Films that contain oxygen: ionisation energy, surface energy, band gap and mean nearest-neighbour distance

The table lists ionisation energy, surface energy, band gap and mean nearest-neighbour distance for 6 films that contain oxygen. All values were obtained from PBE calculations in VASP.

```
crystal           crystal structure    film  ionisation energy (eV)  surface energy (J/m²)  band gap (eV)  mean nearest-neighbour distance (Å)
HfAl2CdO6(11-20)              P-3m1   3.4 Å                   6.488                  0.413            2.8                               1.8724
TaBiO4(110)                I4_1/amd   5.3 Å                   7.463                  0.487            3.1                               1.9266
Li2O(111)              antifluorite  16.0 Å                   3.939                  0.530            3.0                               2.0004
LuInO3(100)                    C2/m   5.8 Å                   6.079                  0.848            2.2                               2.1483
MgSiO3(100)                    C2/m  20.8 Å                   6.544                  0.924            3.2                               1.7863
HfO2(010)                    Pca2_1  10.1 Å                   7.056                  1.780            3.5                               2.0573
```

- Crystals with a higher ionisation energy tend to have a larger band gap as well.
- This does not hold for HfAl2CdO6(11-20) and Li2O(111): HfAl2CdO6(11-20) has the higher ionisation energy (6.488 eV against 3.939 eV), but its band gap is smaller (2.8 eV against 3.0 eV).
- Across the set, band gap spans 2.2 eV (LuInO3(100)) to 3.5 eV (HfO2(010)).